Crystals that contain oxygen compared by mean nearest-neighbour distance and minimum optical phonon frequency

We calculated the mean nearest-neighbour distance and minimum optical phonon frequency of 18 crystals that contain oxygen with PBE, using the unnamed code, and collected the results in the table below.

| crystal | structure | mean nearest-neighbour distance (Å) | min. optical phonon at Γ (cm⁻¹) |
|---|---|---|---|
| SnO2 | rutile | 2.089 | 110 |
| HfTa3O8 | P4/mmm | 2.159 | −176 |
| NbWO5 | I4mm | 1.881 | 39 |
| BeSO4 | F-43m | 1.496 | −138 |
| Li2TaSbO6 | R3 | 1.981 | 155 |
| Ba2CaTeO6 | Fm-3m | 2.199 | −57 |
| Mg2GeSnO6 | R3 | 1.977 | 195 |
| YTaO4 | P2/c | 1.987 | 107 |
| Sc2GaInO6 | Cm | 1.996 | 91 |
| TaVO4 | Cmmm | 2.000 | 69 |
| SbAsO4 | Pnna | 1.915 | −79 |
| Ti2Sn3O10 | P4_2/mnm | 2.004 | 74 |
| TiZnO3 | Pna2_1 | 1.895 | 61 |
| SbPO5 | Cc | 1.670 | 48 |
| LiAg3O2 | R-3m | 1.943 | 66 |
| HfTi2Sn3O9 | P4mm | 2.005 | −42 |
| Ca2ScTaO6 | P4/mmm | 2.118 | −137 |
| KLaTi2O6 | P4/mmm | 2.114 | −122 |

The mean nearest-neighbour distance is largest for Ba2CaTeO6 (2.199 Å) and smallest for BeSO4 (1.496 Å). Comparing the mean nearest-neighbour distance with the minimum optical phonon frequency across the table shows no clear pattern. A good pair to compare is YTaO4 and HfTi2Sn3O9. Their mean nearest-neighbour distances are close, at 1.987 Å and 2.005 Å, while their minimum optical phonon frequencies are well apart, at 107 cm⁻¹ and −42 cm⁻¹. A negative entry in the phonon frequencies above marks an imaginary frequency. Where one appears, the structure is not stable as given.